**Computed surface energy and mean nearest-neighbour distance of films with (110) faces**

12 films with (110) faces, each with its surface energy and mean nearest-neighbour distance. The numbers come from my AM05 calculations in SIESTA.

```
crystal        crystal structure    film  surface energy (J/m²)  mean nearest-neighbour distance (Å)
BaO(110)               rock salt  11.7 Å                   0.78                               2.5227
ZnSnSb2(110)               I-42d   8.8 Å                   0.52                               2.6979
Li3Ag(110)                 Fm-3m  11.3 Å                   0.73                               2.7030
NaBr(110)              rock salt   4.2 Å                   0.22                               2.8109
ZnCl2(110)                 I-42d   8.3 Å                   0.25                               2.2335
MnCoNiPd(110)               Pmm2   6.5 Å                   2.14                               2.4316
AlRu(110)              CsCl type  10.5 Å                   2.65                               2.5633
Li2ClF(110)               P4/mmm  11.8 Å                  -0.06                               2.1806
CaCdAu2(110)             Heusler   4.9 Å                   0.86                               2.8843
GaAs(110)            zinc blende   4.0 Å                   0.51                               2.4178
FeNi(110)                 P4/mmm   7.0 Å                   3.02                               2.4265
NaBi(110)                 P4/mmm   9.6 Å                   0.33                               3.2808
```

Of all entries, NaBi(110) has the largest mean nearest-neighbour distance (3.2808 Å) and Li2ClF(110) the smallest (2.1806 Å). The mean nearest-neighbour distance does not track the surface energy here, as far as I can see.